**Crystals of space group Imm2: effective hole mass, density and maximum zone-centre phonon frequency without LO shift**

Below are 6 crystals of space group Imm2. Their effective hole mass, density and maximum zone-centre phonon frequency without LO shift were calculated with r2SCAN. The program was VASP.

| crystal | hole mass (mₑ) | density (g/cm³) | max. phonon at Γ, no LO shift (cm⁻¹) |
|---|---|---|---|
| AlIn2SbAs2 | 0.09 | 5.10 | 333.86 |
| Ga3SbAsP | 0.12 | 5.08 | 338.60 |
| Ga5SbAs2P2 | 0.15 | 4.96 | 352.68 |
| AlGa2SbAs2 | 0.14 | 4.88 | 362.10 |
| AlIn2SbP2 | 0.17 | 4.56 | 373.36 |
| AlB2Sb3 | 0.18 | 5.29 | 565.26 |

AlB2Sb3 has the highest density, with 5.29 g/cm³. AlIn2SbP2 has the lowest, with 4.56 g/cm³. The maximum zone-centre phonon frequency without LO shift does not tell us much about the density here. Averaged over the 3 crystals that contain phosphorus, the density is 4.87 g/cm³. Averaged over the others, it is 5.09 g/cm³.